The table lists the energy above the bulk and work function of 7 single layers, calculated with rev-vdW-DF2 in VASP.

```
crystal,energy above the bulk (J/m²),work function (eV)
CuBr2,0.3,6.2
TaMoS4,0.4,6.1
Nb2PdS6,0.4,5.8
CoH2O2,0.5,2.2
CoTe2,0.7,5.1
LiC12,0.5,3.5
GaCCl,0.3,6.1
```

Where the work function is larger, the energy above the bulk is mostly lower. The trend does not hold for CoTe2 against CoH2O2. Although CoTe2 has a larger work function, 5.1 eV compared with 2.2 eV, its energy above the bulk of 0.7 J/m² is higher than the 0.5 J/m² of CoH2O2. The work function ranges from 2.2 eV for CoH2O2 to 6.2 eV for CuBr2.